Calculated data: effective hole mass and band gap of 6 crystals of space group P3m1. Method: PBE. Program: SIESTA.

```
crystal      hole mass (mₑ)  band gap (eV)
MgBe3O4                 1.7          4.561
ZnCd3Hg2Te6             0.1          0.304
SiGe3O8                 2.0          2.581
ScGaBN3                 0.7          2.157
GaBP2                   0.3          0.414
AlGa2B3N6               0.7          2.813
```

Band gap ranges from 0.304 eV for ZnCd3Hg2Te6 to 4.561 eV for MgBe3O4. There is a tendency here. Crystals with a larger effective hole mass usually have a larger band gap. An example that breaks the trend is SiGe3O8, whose effective hole mass of 2.0 mₑ is larger than the 1.7 mₑ of MgBe3O4, but whose band gap of 2.581 eV is smaller than the 4.561 eV of MgBe3O4. Band gaps here are from PBE, which usually underestimates them.